The following values are calculated, not measured: electron affinity, ionisation energy and minimum direct gap for 12 films with (001) faces, obtained with PBEsol in CP2K.

```
crystal           crystal structure                     film  electron affinity (eV)  ionisation energy (eV)  minimum direct gap (eV)
ZrGeO4(001)                  I4_1/a                    5.3 Å                   3.954                     7.4                    3.582
NaZnF3(001)                    Pnma                   10.8 Å                   3.573                     7.2                    3.639
Sr3Zn2S5(001)                     –  15 Å, Zn at the surface                   6.345                     6.6                    0.559
HfO2(001)                    rutile                    6.4 Å                   2.147                     6.5                    4.375
SnO2(001)                    rutile                    8.0 Å                   5.985                     6.3                    0.292
Sr3Cd2S5(001)                     –  15 Å, Cd at the surface                   5.650                     6.1                    0.944
La5Bi5S2O18(001)                  –   10 Å, S at the surface                   5.521                     5.7                    0.196
Si(001)                     diamond         10.9 Å, H-capped                   3.796                     5.0                    1.188
Ge(001)                     diamond         10.0 Å, H-capped                   3.843                     4.8                    0.954
Sr10Br2N5F3(001)                  –  13 Å, Br at the surface                   2.931                     4.1                    1.166
ZrNF(001)                    P2_1/c                    7.9 Å                   1.341                     3.1                    1.722
Sr10H2N5F3(001)                   –   13 Å, H at the surface                   0.878                     2.5                    1.653
```

Crystals with a larger electron affinity tend to have a smaller minimum direct gap, although the trend is not strict. One departure from the trend: ZrGeO4(001) has a larger electron affinity than Sr10Br2N5F3(001) (3.954 eV versus 2.931 eV), while its minimum direct gap is larger (3.582 eV versus 1.166 eV). A mean minimum direct gap of 0.566 eV is found for the 3 crystals that contain sulfur, compared with 2.063 eV for the remainder.